Mean nearest-neighbour distance and transverse speed of sound of crystals that contain selenium

Below are mean nearest-neighbour distance and transverse speed of sound of 15 crystals that contain selenium. All values were calculated with PET-OMAD-S in UPET 0.3.1.

| crystal | structure | mean nearest-neighbour distance (Å) | transverse speed of sound (km/s) |
|---|---|---|---|
| GeSn2Te2Se2 | C2/m | 2.809 | 1.615 |
| GeSe | R3m | 2.646 | 2.149 |
| Zn3TeSeS | Imm2 | 2.431 | 2.251 |
| Ge3SnSe2S6 | R-3m | 2.455 | 2.607 |
| ZnCdTeSe | P3m1 | 2.571 | 1.761 |
| ZrHf3Si4Se2S2 | I4mm | 2.620 | 3.178 |
| HgCdSe2 | P-4m2 | 2.640 | 1.464 |
| Sr3PbSe4 | Pm-3m | 3.088 | 2.137 |
| MgSnTeSe | R3m | 2.887 | 2.065 |
| ZnHgSiSe2S2 | C2 | 2.284 | 1.955 |
| Ge2SeS3 | R-3m | 2.437 | 2.821 |
| Mg2Cd4Te3Se3 | P3m1 | 2.673 | 1.601 |
| ZnCd3TeSe2S | Amm2 | 2.553 | 1.750 |
| GeSeS | Pc | 2.281 | 1.763 |
| ZnCd3Se4 | Pm | 2.539 | 1.728 |

Sorting by transverse speed of sound gives no clear trend in mean nearest-neighbour distance. Of all entries, ZrHf3Si4Se2S2 has the highest transverse speed of sound, 3.178 km/s, and HgCdSe2 the lowest transverse speed of sound, 1.464 km/s.